Point defects in crystals that contain gallium and their computed defect formation energy and maximum shift of a host atom

Here is what I got for 12 point defects in crystals that contain gallium. The table lists their defect formation energy and maximum shift of a host atom, all calculated with PBEsol in VASP.

| crystal | crystal structure | defect | defect formation energy (eV) | max. shift of a host atom (Å) |
|---|---|---|---|---|
| GaIn2N3 | Pm | Ga interstitial, cell of 25 atoms | 5.29 | 2.01 |
| Ga4Sb3P | Amm2 | P interstitial, cell of 33 atoms | 1.47 | 1.33 |
| GaAlP2 | P3m1 | P interstitial, cell of 37 atoms | 2.61 | 1.27 |
| Ga2InCuO4 | P-6m2 | O vacancy (next to 3 Ga and 1 In), cell of 31 atoms | 4.46 | 0.52 |
| Al4GaB3P8 | Cm | P vacancy (site 1 of 6), cell of 31 atoms | 2.02 | 0.51 |
| AlGa3Sb4 | Amm2 | Al vacancy, cell of 31 atoms | 2.00 | 0.39 |
| GaInAg2Se4 | C2 | Se-on-In antisite, +2.4% biaxial strain in the (110) plane, cell of 32 atoms | 2.62 | 0.35 |
| AlGa5Sb6 | C222 | Ga vacancy (site 3 of 3), cell of 23 atoms | 2.05 | 0.34 |
| Ga3In2Sb2As3 | R3m | Ga-on-Sb antisite (next to 3 Ga and 1 In), cell of 30 atoms | 1.12 | 0.17 |
| GaInO3 | P6_3/mmc | In-on-Ga antisite, cell of 30 atoms | 1.20 | 0.15 |
| AlGa4In3N8 | Pm | Al-on-Ga antisite (site 2 of 4), cell of 32 atoms | -1.59 | 0.05 |
| Al2Ga5InN8 | I-4m2 | Al-on-Ga antisite (site 1 of 2), cell of 32 atoms | -1.73 | 0.05 |

Crystals with a higher defect formation energy mostly have a larger maximum shift of a host atom as well, though not in every case. It doesn't hold for every pair. For the Se-on-In antisite in GaInAg2Se4 I get a defect formation energy of 2.62 eV and a maximum shift of a host atom of 0.35 Å, for the P interstitial in Ga4Sb3P a defect formation energy of 1.47 eV and a maximum shift of a host atom of 1.33 Å, so the Se-on-In antisite in GaInAg2Se4 has the higher defect formation energy but its maximum shift of a host atom is smaller. The Ga interstitial in GaIn2N3 has the highest defect formation energy in the table at 5.29 eV, and the Al-on-Ga antisite in Al2Ga5InN8 has the lowest defect formation energy at -1.73 eV. The mean defect formation energy is 0.89 eV among the 6 crystals that contain aluminium, against 2.69 eV among those that don't. All defects here are neutral, with energies given for atoms exchanged with the pure elements.